We ran r2SCAN calculations in VASP 6.6.1 on 6 crystals that contain rubidium and collected their maximum atomic spin moment and band gap on the k-point mesh in the table below. The crystal structures were relaxed beforehand with PBE+U, not with the method used for these values. Gaps under 0.1 eV are given as zero. Unlike the other columns, the mean atomic mass is simply worked out from the formula.

\begin{tabular}{lrrrr}
\hline
crystal & structure & max. spin moment of an atom (μB) & gap on the k-point mesh (eV) & mean atomic mass (u) \\
\hline
Rb3MnGe2O7 & C2/c & 3.64 & 1.17 & 43.74 \\
Rb2Mn3O4 & C2/c & 4.38 & 1.05 & 44.42 \\
Rb2KFeO3 & C2/m & 3.89 & 2.10 & 44.84 \\
RbCrTlF6 & Imma & 2.82 & 0.00 & 50.65 \\
RbLaNiO3 & C2/m & 0.02 & 0.88 & 55.18 \\
Cs3Rb3CoO4 & P6\_3mc & 2.57 & 0.00 & 70.73 \\
\hline
\end{tabular}

Crystals with a higher mean atomic mass tend to have a smaller band gap on the k-point mesh, though this is a tendency and not a strict rule. Take Rb2KFeO3 (mean atomic mass 44.84 u, band gap on the k-point mesh 2.10 eV) and Rb3MnGe2O7 (mean atomic mass 43.74 u, band gap on the k-point mesh 1.17 eV). The first has the higher mean atomic mass, but its band gap on the k-point mesh is larger, which goes against the trend. The mean atomic mass barely differs between Rb2Mn3O4 (44.42 u) and Rb2KFeO3 (44.84 u). The band gap on the k-point mesh does: 1.05 eV against 2.10 eV.